Calculated density and volume per atom for crystals of space group R-3m

We use VASP with PBE to calculate the density and volume per atom of 15 crystals of space group R-3m. The table shows the results. The formula of each crystal fixes its mean atomic mass, so this column is not a result of the calculations.

| crystal | density (g/cm³) | volume per atom (Å³) | mean atomic mass (u) |
|---|---|---|---|
| Mg5O | 2.1 | 18.47 | 22.9 |
| Mg2O | 2.6 | 13.68 | 21.5 |
| Na2Ca2Se3 | 2.8 | 30.58 | 51.9 |
| Si2Br | 3.0 | 25.42 | 45.4 |
| KBr | 3.0 | 33.05 | 59.5 |
| Mg2Te3O | 4.0 | 31.07 | 74.6 |
| Zn2S3 | 4.4 | 17.31 | 45.4 |
| NaSb2 | 4.6 | 31.84 | 88.8 |
| Y2As | 4.8 | 29.05 | 84.2 |
| ZnBr | 4.8 | 24.98 | 72.6 |
| NbN2 | 5.1 | 13.14 | 40.3 |
| AlNi | 5.6 | 12.61 | 42.8 |
| ScSb2N3 | 5.9 | 15.58 | 55.1 |
| Nb2SnTe3 | 6.0 | 31.76 | 114.6 |
| TbW2Si3 | 8.6 | 19.75 | 101.8 |

The mean atomic mass and the volume per atom mostly rise together: a higher mean atomic mass usually comes with a larger volume per atom. The trend breaks for TbW2Si3 and KBr. Although the mean atomic mass of TbW2Si3 is higher (101.8 u, compared with 59.5 u for KBr), the volume per atom of TbW2Si3 is smaller (19.75 Å³, compared with 33.05 Å³). At 33.05 Å³, the volume per atom of KBr is the largest volume per atom in the table. The smallest volume per atom belongs to AlNi, with 12.61 Å³.

Volumes from PBE usually come out slightly larger than measured ones, which makes the densities slightly too low.